We start with a table of 8 point defects in crystals that contain aluminium. Its columns show the distance to the site's neighbours and density of states near the Fermi level, each calculated with CP2K at the optB88-vdW level.

| crystal | crystal structure | defect | mean distance to neighbours (Å) | DOS within 0.4 eV of the Fermi level (states/eV per atom) |
|---|---|---|---|---|
| Al3Ga3PN5 | P3m1 | Pb-doped, cell of 36 atoms | 2.48 | 0.095 |
| Nb2Al3Cu | P6_3/mmc | 25% Pd | 2.53 | 0.391 |
| TiAlRu2 | P4/mmm | 25% Ag | 2.72 | 0.391 |
| Nb2AlMo2C3 | P6_3/mmc | 25% W | 2.10 | 0.487 |
| Nb2AlCu | Pmmm | 25% Zn, +1% biaxial strain in the (001) plane | 2.84 | 0.603 |
| AlPt3 | Cu3Au type | Cd-doped, cell of 32 atoms | 2.85 | 0.666 |
| AlRu | CsCl type | Au-doped, cell of 32 atoms | 2.65 | 0.822 |
| Nb6AlIn | Pm-3 | 8.33% Ta | 3.06 | 1.252 |

The largest distance to the site's neighbours in this table is that of Nb6AlIn with 8.33% Ta, 3.06 Å, while the smallest is that of Nb2AlMo2C3 with 25% W, 2.10 Å. As a rule, crystals with a larger distance to the site's neighbours also have a higher density of states near the Fermi level, though there are exceptions. Compare Nb2AlCu with 25% Zn with Au-doped AlRu. Although Nb2AlCu with 25% Zn has the larger distance to the site's neighbours of the two (2.84 Å and 2.65 Å), its density of states near the Fermi level of 0.603 states/eV per atom is lower than the 0.822 states/eV per atom of Au-doped AlRu.